### Calculated distance to the site's neighbours and change in volume per atom of point defects in crystals that contain gallium

Calculated values of distance to the site's neighbours and change in volume per atom for 13 point defects in crystals that contain gallium follow. Method: PBEsol. Program: Quantum ESPRESSO 7.5.

```
crystal	crystal structure	defect	mean distance to neighbours (Å)	change in volume (%)
AlGa4N5	I-4	Se-doped, cell of 30 atoms	2.36	5.9
Sc2GaIn2N5	R3m	6.67% C	2.27	0.8
V3Ga3N8	P-6	O-doped, cell of 28 atoms	1.89	0.3
Ga2AsN	P3m1	16.7% O	2.09	1.5
Ga4SbAs2P	I-4	Sn-doped, cell of 32 atoms	2.60	0.0
AlGa3O6	R3	16.7% Sn	2.20	5.9
YGa3N4	P-43m	Co-doped, cell of 32 atoms	1.94	-3.3
Al2GaInN4	Pm	25% Ge	1.93	2.5
Sc2GaInN4	P3m1	Si-doped, cell of 32 atoms	1.83	-0.3
Y2ScGaN4	R-3m	25% Ca	2.45	0.2
AlGa3P2N2	P3m1	Pb-doped, cell of 32 atoms	2.36	3.9
GaAlP2	P3m1	16.7% Se	2.48	3.5
AlGaInP3	Imm2	Ge-doped, cell of 30 atoms	2.51	0.8
```

Across these crystals, the distance to the site's neighbours does not follow the change in volume per atom in any clear way. The 6 crystals that contain aluminium have a mean change in volume per atom of 3.8 %, the others one of −0.1 %.